The table lists 11 sulfur vacancies in crystals that contain sulfur with their outward shift of the neighbours, gap between filled and empty levels and maximum shift of a host atom. All values were calculated with PBE in VASP.

```
crystal	crystal structure	defect	mean outward shift of neighbours (Å)	gap between filled and empty levels (eV)	max. shift of a host atom (Å)
La3AgGeS7	P6_3	S vacancy (site 3 of 3), cell of 23 atoms	-0.396	1.777	0.4
Mg2Zn3S5	R3m	S vacancy (site 5 of 5), cell of 29 atoms	-0.288	1.838	0.5
Cd4Hg2TeS5	Cm	S vacancy (site 3 of 5), cell of 23 atoms	-0.118	0.551	1.6
Al4InCuS8	R3m	S vacancy (next to 3 Al and 1 In), cell of 27 atoms	-0.117	0.000	1.4
NaLuS2	R-3m	S vacancy, cell of 27 atoms	-0.043	0.454	0.1
Cd4Se3S	P-43m	S vacancy, cell of 31 atoms	-0.041	1.081	0.7
Sr2SeS	P4/nmm	S vacancy (site 1 of 2), cell of 31 atoms	0.007	0.000	0.0
Zr2TiSnS8	C2/m	S vacancy (next to 1 Sn and 2 Zr), cell of 23 atoms	0.108	0.605	0.5
TiPbSO2	P4mm	S vacancy, cell of 29 atoms	0.201	0.000	0.2
ZrHf2S6	–	S vacancy (next to 2 Hf and 1 Zr), sheet, cell of 26 atoms	0.333	0.000	0.3
HfS2	–	S vacancy, sheet, cell of 35 atoms	0.394	0.000	0.4
```

Crystals with a larger outward shift of the neighbours mostly have a smaller gap between filled and empty levels. An exception to the trend: the S vacancy in Zr2TiSnS8 has a larger outward shift of the neighbours than the S vacancy in Al4InCuS8 (0.108 Å against −0.117 Å), but a larger gap between filled and empty levels (0.605 eV against 0.000 eV).